# Calculated mean nearest-neighbour distance, formation energy and density of crystals that contain titanium

The following values of mean nearest-neighbour distance, formation energy and density were obtained from PBEsol calculations in GPAW for 8 crystals that contain titanium. The column of mean atomic mass requires no calculation, as it is determined by the formula.

```
crystal     structure  mean nearest-neighbour distance (Å)  formation energy (eV/atom)  mean atomic mass (u)  density (g/cm³)
TiSiGe         P2_1/c                                2.537                     −0.5857                  49.5             5.61
TiAl4CoNi2         Pm                                2.412                     −0.3015                  41.5             4.95
TiO2           P3_221                                1.810                     −2.9769                  26.6             2.24
ZrTi3O8            Pm                                1.857                     −3.1163                  30.2             2.87
HfTiSiN           R3m                                2.270                     −1.1536                  67.1             8.20
Ti2FeRu        P4/mmm                                2.576                     −0.5923                  63.2             7.86
TiAl5            R-3c                                2.746                     −0.2097                  30.5             3.16
TiPd2          I4/mmm                                2.655                     −0.6360                  86.9             9.66
```

The table shows a tendency for the formation energy to be higher in crystals whose mean nearest-neighbour distance is larger. One exception concerns TiPd2 and TiAl4CoNi2. The mean nearest-neighbour distance is larger for TiPd2 (2.655 Å) than for TiAl4CoNi2 (2.412 Å), while the formation energy of TiPd2, at −0.6360 eV/atom, is lower than that of TiAl4CoNi2, at −0.3015 eV/atom. The mean nearest-neighbour distance is largest for TiAl5, at 2.746 Å, and smallest for TiO2, at 1.810 Å.